Listed below are 13 crystals of space group R3 together with their longitudinal speed of sound and shear modulus. Each value comes from a calculation with PET-OMat-S in UPET.

| crystal | longitudinal speed of sound (km/s) | shear modulus (GPa) |
|---|---|---|
| IrRu3Ge4 | 4.58 | 54 |
| Ca3SiGe5 | 4.88 | 34 |
| Ti2MnSnO6 | 5.57 | 31 |
| LaFeRu2O6 | 5.75 | 44 |
| ScAl3Ga4S12 | 6.06 | 32 |
| Al3Co4Si | 6.82 | 84 |
| Al3GaS6 | 6.88 | 44 |
| VCuGe2O6 | 6.90 | 71 |
| ScAlGa3InN6 | 6.93 | 76 |
| Fe3RuSi4 | 7.32 | 118 |
| AlNi2SbO6 | 7.47 | 105 |
| Cr2AlGaO6 | 8.38 | 110 |
| B6PN5 | 14.43 | 295 |

In most cases, a higher longitudinal speed of sound goes together with a higher shear modulus. Compare ScAl3Ga4S12 and IrRu3Ge4: the longitudinal speed of sound is higher for ScAl3Ga4S12 (6.06 km/s as opposed to 4.58 km/s), yet the shear modulus of ScAl3Ga4S12 is lower, at 32 GPa against 54 GPa. At the upper end of the longitudinal speed of sound values is B6PN5, with 14.43 km/s. At the lower end is IrRu3Ge4, with 4.58 km/s.